Density and volume per atom in crystals that contain fluorine, calculated values

The density and volume per atom shown for these 17 crystals that contain fluorine come from PET-MAD-S 1.6 calculations run in UPET.

```
crystal             density (g/cm³)  volume per atom (Å³)
Ca2PF (R-3m)                   2.60                 20.74
LiScN2F2 (P2_1/c)              2.81                 11.62
Na2BrF (Pmmn)                  3.12                 19.29
CsKSiF6 (F-43m)                3.32                 17.43
RbKAl2F8 (Cmmm)                3.42                 13.35
Sc4N3F3 (C2)                   3.61                 12.84
CaCdF4 (Cmmm)                  4.07                 15.54
CuF (P6_3/mmc)                 5.07                 13.51
Sr2CdSe2F2 (P-4m2)             5.12                 22.39
Sn2OF2 (P4_2/nmc)              5.62                 17.22
Cs2AgPdF6 (Fm-3m)              5.75                 17.17
SrAgSeF (P4/nmm)               6.00                 20.32
Cs2CdHgF6 (Fm-3m)              6.19                 18.58
PbBrF (P4/nmm)                 7.53                 22.50
AgBiF4 (Pmn2_1)                7.64                 14.23
LuSbN2F2 (P-4m2)               7.89                 12.72
TlF (CsCl type)                9.82                 18.89
```

The density ranges from 2.60 g/cm³ for Ca2PF to 9.82 g/cm³ for TlF. The volume per atom does not follow the density in any clear way here. Density equals mean atomic mass divided by volume per atom. For masses in u and volumes in Å³ the conversion factor to g/cm³ is 1.6605. For PbBrF and AgBiF4, the density is close, at 7.53 g/cm³ and 7.64 g/cm³. The volume per atom, at 22.50 Å³ and 14.23 Å³, is not.